# Table of elastic constant C33 and maximum zone-centre phonon frequency without LO shift for crystals of three elements

For 9 crystals of three elements, the elastic constant C33 and maximum zone-centre phonon frequency without LO shift listed here were obtained from calculations with PBEsol, carried out in VASP.

\begin{tabular}{lrrr}
\hline
crystal & structure & C33 (GPa) & max. phonon at Γ, no LO shift (cm⁻¹) \\
\hline
CsLaTe2 & R-3m & 45 & 140 \\
BaCu2S2 & I4/mmm & 126 & 301 \\
Ti3Ni2Mo & P4/mmm & 258 & 293 \\
Ag3SBr & R3 & 69 & 270 \\
Si5PbN8 & R-3m & 528 & 875 \\
SrWS4 & I4\_1/a & 49 & 474 \\
SrGeSn & P-6m2 & 54 & 181 \\
TaMoN2 & P3m1 & 532 & 714 \\
KYTe2 & R-3m & 47 & 182 \\
\hline
\end{tabular}

The elastic constant C33 ranges from 45 GPa for CsLaTe2 to 532 GPa for TaMoN2. In general, a higher maximum zone-centre phonon frequency without LO shift is accompanied by a higher elastic constant C33, though the relation is not strict. An exception is found in SrWS4 and Ti3Ni2Mo. The maximum zone-centre phonon frequency without LO shift of SrWS4 is higher (474 cm⁻¹ against 293 cm⁻¹), but its elastic constant C33, at 49 GPa, is lower than that of Ti3Ni2Mo, at 258 GPa.